**Calculated density of states near the Fermi level, mean nearest-neighbour distance, formation energy and band gap for a set of crystals of four elements**

For 8 crystals of four elements, the density of states near the Fermi level, mean nearest-neighbour distance, formation energy and band gap were computed with r2SCAN+D3(BJ) in the unnamed plane-wave code. The table shows them.

| crystal | structure | DOS within 0.2 eV of the Fermi level (states/eV per atom) | mean nearest-neighbour distance (Å) | formation energy (eV/atom) | band gap (eV) |
|---|---|---|---|---|---|
| Y3Ti3Al2C2 | P4mm | 0.657 | 2.3469 | -0.42 | 0.0 |
| NbWTe2S2 | P-6m2 | 0.651 | 2.6021 | -0.68 | 0.0 |
| PtWTe2Se2 | P3m1 | 0.473 | 2.6030 | -0.12 | 0.0 |
| NbPtSe3S | P3m1 | 0.413 | 2.5149 | -0.74 | 0.0 |
| ScTaSb2Cl2 | P2/m | 0.395 | 2.6349 | -0.78 | 0.0 |
| ZrTiSi3Ge | C2 | 0.323 | 2.6015 | -0.52 | 0.0 |
| GaInCuO4 | R3m | 0.144 | 1.9551 | -1.57 | 0.0 |
| Ca2CuBr2O2 | I4/mmm | 0.117 | 2.3715 | -2.26 | 0.0 |

PtWTe2Se2 has the highest formation energy in the table (-0.12 eV/atom). The lowest formation energy belongs to Ca2CuBr2O2 (-2.26 eV/atom). As a tendency, a higher formation energy goes with a higher density of states near the Fermi level. Not every pair follows the tendency. ZrTiSi3Ge has a higher formation energy than NbPtSe3S (-0.52 eV/atom against -0.74 eV/atom), yet its density of states near the Fermi level of 0.323 states/eV per atom is lower than the 0.413 states/eV per atom of NbPtSe3S.